Table of outward shift of the neighbours and maximum gap near the Fermi level for point defects in crystals that contain niobium

Calculations with r2SCAN in VASP gave the outward shift of the neighbours and maximum gap near the Fermi level of the 9 point defects in crystals that contain niobium shown below.

| crystal | crystal structure | defect | mean outward shift of neighbours (Å) | max. gap near the Fermi level (eV) |
|---|---|---|---|---|
| La2TaNbO8 | P2 | O vacancy (site 4 of 4), cell of 23 atoms | −0.151 | 2.87 |
| K2TaNbO6 | Fm-3m | K vacancy, cell of 39 atoms | 0.020 | 2.49 |
| KNbO3 | R3m | O vacancy, cell of 34 atoms | 0.241 | 2.10 |
| TaNb3Al4O16 | Immm | Al vacancy (site 2 of 2), cell of 23 atoms | 0.220 | 1.83 |
| NbInO4 | P2/c | In-on-Nb antisite, cell of 24 atoms | 0.132 | 3.25 |
| LiNbO3 | R3c | Nb-on-Li antisite, cell of 40 atoms | −0.001 | 2.94 |
| K3TaNb2O9 | Amm2 | O vacancy (site 4 of 5), cell of 29 atoms | 0.197 | 2.36 |
| Sc2TaNbO8 | P2 | O vacancy (site 4 of 4), cell of 23 atoms | −0.015 | 2.99 |
| NbAlO4 | I-4m2 | Nb-on-Al antisite, cell of 30 atoms | 0.048 | 2.63 |

The outward shift of the neighbours and the maximum gap near the Fermi level broadly move in opposite directions across the table. The In-on-Nb antisite in NbInO4 and the O vacancy in La2TaNbO8 depart from this. The In-on-Nb antisite in NbInO4 has the larger outward shift of the neighbours (0.132 Å against −0.151 Å), yet its maximum gap near the Fermi level is larger (3.25 eV against 2.87 eV). Dividing the table by whether the crystals contain potassium gives 3 crystals with a mean maximum gap near the Fermi level of 2.32 eV and a remainder with a mean of 2.75 eV.